We calculated the interlayer binding energy and layer spacing of 6 sheets that contain selenium using rev-vdW-DF2 as implemented in CP2K 2026.2. The table below collects the values.

| crystal | form | binding energy of the two layers (J/m²) | layer spacing (Å) |
|---|---|---|---|
| GaInTeSe | parallel, Se over a hollow | 0.25 | 8.36 |
| TiSeS | parallel, S over Se | 0.26 | 6.46 |
| InSe | parallel, Se over In | 0.26 | 8.42 |
| NbSe2 | turned 180°, Se over Se | 0.27 | 6.94 |
| GeSb2Se4 | turned 180°, Se over a deeper Se | 0.36 | 13.33 |
| TaSeS | parallel, Se over Ta | 0.41 | 6.28 |

The largest layer spacing belonged to GeSb2Se4 (13.33 Å), the smallest to TaSeS (6.28 Å). No clear link between the interlayer binding energy and the layer spacing emerged from these values.